Calculated density, formation energy and lattice parameter a for crystals of space group I-4 that contain sulfur

For 13 crystals of space group I-4 that contain sulfur I computed the density, formation energy and lattice parameter a using PET-OMat-S as implemented in UPET 0.3.1. The values are collected below. Mean atomic masses follow from the formulas and are given here only for comparison.

```
crystal     mean atomic mass (u)  density (g/cm³)  formation energy (eV/atom)  a (Å)
Al2CuAgS4                     44            3.652                     -0.7829   5.52
MnGa2S4                       46            3.435                     -0.6785   5.49
ZnAlCdAgS4                    55            4.106                     -0.7506   5.73
InCu2BS4                      48            4.449                     -0.3965   5.26
LiZnPS4                       33            2.498                     -0.6807   5.84
Ga2HgS4                       67            4.685                     -0.5455   5.65
Ga2CdS4                       54            3.819                     -0.6931   5.65
InAu2BS4                      81            6.634                     -0.1989   5.57
Al2HgS4                       55            3.885                     -0.8322   5.64
In2CuAgS4                     66            4.696                     -0.4654   5.73
Ga4Si2SeS                     56            4.003                     -0.2552   5.67
ZnCu2PbS4                     66            5.178                     -0.3756   5.55
In2HgS4                       80            4.879                     -0.4544   5.82
```

LiZnPS4 has the largest lattice parameter a in the table, 5.84 Å, and InCu2BS4 the smallest, 5.26 Å. I see no clear relation between the mean atomic mass and the lattice parameter a in this table. I get a mean lattice parameter a of 5.51 Å for the 4 crystals that contain copper and 5.67 Å for the remaining ones.